**Crystals that contain titanium: calculated volume per atom and elastic constant C11**

For 14 crystals that contain titanium, the volume per atom and elastic constant C11 given below were obtained from SevenNet-0 calculations performed in SevenNet.

```
crystal,structure,volume per atom (Å³),C11 (GPa)
Ti2Nb2Co5Ni,P4/mmm,13.26,186.64
TiRuO4,P-42_1m,10.92,258.12
La2ScTiO6,P4/mmm,12.89,226.07
TiSiO4,F-43m,20.89,139.09
Ti2Co5NiW2,P4/mmm,12.67,159.22
Ba2HfTiO6,P4/mmm,13.98,293.29
TiNbO4,I4_1/a,10.48,304.23
Ti4C3N,Pm-3m,10.01,524.72
TiNb2Co8W,P3m1,12.47,302.62
Mg2HfTiO6,P4/mmm,12.41,273.14
TiW2CN2,P-6m2,10.33,444.73
LaTiSeO2,P4/mmm,16.56,262.74
TiTaCo9Mo,P4mm,11.81,260.63
Hf2TiPb3O9,P3m1,13.98,213.46
```

The elastic constant C11 of Ti4C3N, 524.72 GPa, is the highest elastic constant C11 in the set. At the other end lies TiSiO4, with 139.09 GPa. A higher elastic constant C11 generally goes with a smaller volume per atom in this set. LaTiSeO2 and Ti2Co5NiW2 run counter to this trend. The elastic constant C11 is 262.74 GPa for LaTiSeO2 and 159.22 GPa for Ti2Co5NiW2, whereas the volume per atom is 16.56 Å³ and 12.67 Å³, so that the volume per atom of LaTiSeO2 is larger despite its higher elastic constant C11. Although the elastic constant C11 of TiRuO4 (258.12 GPa) is close to that of LaTiSeO2 (262.74 GPa), the volume per atom is 10.92 Å³ for TiRuO4 and 16.56 Å³ for LaTiSeO2.

Not all of these crystals are necessarily accessible. Calculations of this kind do not decide the question, and some crystals exist only on paper.